### Results for point defects in crystals that contain copper: distance to the site's neighbours and maximum gap near the Fermi level

Calculations with r2SCAN in the unnamed code gave the distance to the site's neighbours and maximum gap near the Fermi level shown below for 8 point defects in crystals that contain copper.

\begin{tabular}{lrrrr}
\hline
crystal & crystal structure & defect & mean distance to neighbours (Å) & max. gap near the Fermi level (eV) \\
\hline
Cu2ZnSnSe4 & I-42m & Ga-doped, cell of 40 atoms & 2.45 & 0.3 \\
BaCuSi2P3 & P2\_1/m & Al-doped, cell of 28 atoms & 2.39 & 0.5 \\
InCuTe2 & I-42d & 5\% Bi & 2.74 & 0.3 \\
InCuSe2 & I-42d & Mg-doped, cell of 32 atoms & 2.57 & 0.2 \\
Ga2CuAgTe2Se2 & C2 & 25\% Zn & 2.54 & 0.5 \\
SrYCuSe3 & Cmcm & 25\% Pd & 2.58 & 1.3 \\
In4CuAg3Te8 & P-4 & As-doped, cell of 32 atoms & 2.54 & 0.4 \\
Cu3N & ReO3 type & Mg-doped, cell of 32 atoms & 1.98 & 0.2 \\
\hline
\end{tabular}

Mg-doped InCuSe2 and SrYCuSe3 with 25% Pd have nearly the same distance to the site's neighbours (2.57 Å and 2.58 Å) but clearly different maximum gaps near the Fermi level (0.2 eV and 1.3 eV). For these crystals, the distance to the site's neighbours is not a useful indicator of the maximum gap near the Fermi level.